Using the unnamed code at the r2SCAN level, the c-axis product of resistivity and mean free path, electron mean free path at 300 K and c-axis Drude plasma energy were obtained for 9 crystals that contain aluminium. They are listed below.

| crystal | structure | c-axis product of resistivity and mean free path (×10⁻¹⁶ Ω m²) | electron mean free path at 300 K (nm) | c-axis Drude plasma energy (eV) |
|---|---|---|---|---|
| Nb3AlCu2 | P4/mmm | 50.140 | 6.24 | 2.2 |
| BaAlSi | P-6m2 | 45.877 | 3.08 | 2.3 |
| Ti2AlN | R3m | 19.282 | 8.06 | 2.9 |
| AlRu5 | P-6m2 | 23.751 | 6.64 | 3.3 |
| LaAlGa | P-6m2 | 21.896 | 4.67 | 3.4 |
| Al3NiPtRu | P4mm | 32.682 | 18.84 | 3.6 |
| BaAl3Cu | I4mm | 21.153 | 6.57 | 4.3 |
| Al3NiRh2 | P4/mmm | 11.957 | 24.20 | 4.4 |
| AlGaNi2 | P4/mmm | 7.674 | 13.56 | 6.9 |

There is a general tendency for the electron mean free path at 300 K to increase with the c-axis Drude plasma energy. LaAlGa and Ti2AlN go against this: LaAlGa has the higher c-axis Drude plasma energy (3.4 eV against 2.9 eV), yet its electron mean free path at 300 K is shorter (4.67 nm against 8.06 nm). The extremes of electron mean free path at 300 K are Al3NiRh2 with 24.20 nm and BaAlSi with 3.08 nm.